**Calculated ionisation energy and minimum direct gap for sheets that contain tellurium**

For 8 sheets that contain tellurium I computed the ionisation energy and minimum direct gap using PBE+D3 as implemented in SIESTA 5.4.2. The values are collected below. Before these calculations I relaxed the structures with PBE+D3(BJ).

| crystal | form | ionisation energy (eV) | minimum direct gap (eV) |
|---|---|---|---|
| BiSbTe2Se | single layer | 5.04 | 1.1 |
| Bi2Te3 | single layer | 5.31 | 1.3 |
| Bi4Sb2Te9 | single layer | 5.13 | 1.2 |
| Bi4AsTe4Cl | single layer | 4.85 | 0.6 |
| BiSb3Te6 | single layer | 4.96 | 1.0 |
| InTe | 3 layers | 4.82 | 0.9 |
| BiSbTe3 | 2 layers | 4.80 | 0.5 |
| Bi5SbTe8Se | single layer | 5.20 | 1.2 |

The largest minimum direct gap here belongs to Bi2Te3, at 1.3 eV. At the other end is BiSbTe3, with 0.5 eV. There is a tendency for the ionisation energy to be higher in crystals whose minimum direct gap is larger, but it does not hold for every pair. Compare InTe with Bi4AsTe4Cl: the first has the larger minimum direct gap (0.9 eV against 0.6 eV) and still the lower ionisation energy (4.82 eV against 4.85 eV).